**Exercise: formation energy and minimum direct gap for a set of crystals of three elements**

In the table, 10 crystals of three elements appear with their formation energy and minimum direct gap. Each value was calculated with PBE in GPAW.

| crystal | structure | formation energy (eV/atom) | minimum direct gap (eV) |
|---|---|---|---|
| ScAlBi2 | R3m | -0.0514 | 0.5 |
| GaInP2 | P-4m2 | -0.3158 | 0.7 |
| TiSnO3 | cubic perovskite | -2.1615 | 1.2 |
| TiSn2N4 | I-42d | -0.1611 | 1.3 |
| Hf3TiO8 | P4/mmm | -3.1987 | 1.4 |
| Zr5SiN8 | I-4 | -1.2741 | 1.6 |
| TiSiO4 | Pmn2_1 | -2.7195 | 1.7 |
| ZrSO | P2_13 | -2.5373 | 3.1 |
| CsKBr2 | R-3m | -1.8561 | 4.2 |
| ZrHf3O8 | Pmm2 | -3.4136 | 4.5 |

At one end of the range stood ScAlBi2, with a formation energy of -0.0514 eV/atom, the highest formation energy in the table. At the other end stood ZrHf3O8, with -3.4136 eV/atom. As a rule, though not without exceptions, the crystals with the larger minimum direct gap were those with the lower formation energy. For CsKBr2 compared with Hf3TiO8, the tendency was reversed. The minimum direct gap was 4.2 eV against 1.4 eV, while the formation energy was -1.8561 eV/atom against -3.1987 eV/atom, so CsKBr2 had the larger minimum direct gap and still the higher formation energy.